Here are 11 crystals of space group Cmmm with their effective electron mass and lattice parameter a, all calculated with SCAN in VASP 6.6.1.

| crystal | electron mass (mₑ) | a (Å) |
|---|---|---|
| LuNbO4 | 0.87 | 6.83 |
| ScNbO4 | 0.87 | 6.65 |
| ZrGeO4 | 0.39 | 6.53 |
| ZrGe2SnO8 | 0.32 | 6.49 |
| HfGeO4 | 0.36 | 6.48 |
| Si2SnPbO8 | 0.24 | 6.33 |
| HfSiO4 | 0.56 | 6.30 |
| HfSi2SnO8 | 0.41 | 6.29 |
| TiSiO4 | 0.91 | 6.22 |
| SrMgC4 | 0.50 | 5.57 |
| MgBeC4 | 0.41 | 4.70 |

The effective electron mass ranges from 0.24 mₑ for Si2SnPbO8 up to 0.91 mₑ for TiSiO4. In this table, the lattice parameter a does not follow the effective electron mass in any clear way. The crystals that contain tin (3 of them) have a mean effective electron mass of 0.32 mₑ, the others one of 0.61 mₑ.

These calculations do not show whether all of these crystals can be made, and some of them exist only on paper.